Table of band gap, ionisation energy and mean nearest-neighbour distance for films that contain zinc

The table lists the band gap, ionisation energy and mean nearest-neighbour distance of 8 films that contain zinc. All values were calculated with r2SCAN in the unnamed plane-wave code.

\begin{tabular}{lrrrrr}
\hline
crystal & crystal structure & film & band gap (eV) & ionisation energy (eV) & mean nearest-neighbour distance (Å) \\
\hline
Ca6Zn4S5F10(11-20) & – & 10 Å, Zn at the surface & 3.044 & 6.70 & 2.16 \\
TiZnO3(0001) & R-3 & 13.8 Å & 3.539 & 6.59 & 1.89 \\
ScZnGaO4(11-20) & R3m & 6.5 Å & 3.258 & 6.37 & 1.91 \\
ZnHgS2(10-10) & P6\_3mc & 6.8 Å & 1.292 & 5.74 & 2.32 \\
Zn2Cd3Te3S2(11-20) & R3m & 6.4 Å & 2.063 & 5.71 & 2.53 \\
ZnS(10-10) & P6\_3mc & 11.1 Å & 1.455 & 5.35 & 2.25 \\
Zn4CdTeSe4(010) & Imm2 & 4.1 Å & 1.943 & 5.22 & 2.42 \\
LaZnPO(101) & P4/nmm & 7.3 Å & 1.444 & 3.00 & 2.33 \\
\hline
\end{tabular}

The mean nearest-neighbour distance is largest for Zn2Cd3Te3S2(11-20), 2.53 Å, and smallest for TiZnO3(0001), 1.89 Å. As a rule, the ionisation energy is lower where the mean nearest-neighbour distance is larger. The rule is not strict. An exception: Zn2Cd3Te3S2(11-20) has a larger mean nearest-neighbour distance than LaZnPO(101) (2.53 Å against 2.33 Å). Its ionisation energy is higher all the same (5.71 eV against 3.00 eV). A close mean nearest-neighbour distance does not imply a close ionisation energy. For ZnHgS2(10-10) the values are 2.32 Å and 5.74 eV. For LaZnPO(101) they are 2.33 Å and 3.00 eV.